We used GPAW with GLLB-SC to calculate the band gaps of 9 crystals of space group P4mm, and the table summarizes what came out. All structures were relaxed with PBEsol before these calculations. The mean atomic mass needs no calculation, as it follows from the formula alone.

| crystal | mean atomic mass (u) | band gap (eV) |
|---|---|---|
| Sr2TiPbO6 | 53 | 2.2 |
| CaTiO3 | 27 | 4.4 |
| W3MoO12 | 52 | 1.8 |
| PbZrO3 | 69 | 4.2 |
| BaTiO3 | 47 | 3.8 |
| SrTiO3 | 37 | 4.0 |
| BaZrCl2O2 | 55 | 4.5 |
| ScBiO3 | 60 | 3.1 |
| HfPbO3 | 87 | 4.3 |

BaZrCl2O2 stands out with the largest band gap, 4.5 eV, whereas the smallest value, 1.8 eV, is found for W3MoO12. We see no clear connection between the band gap and the mean atomic mass among these crystals.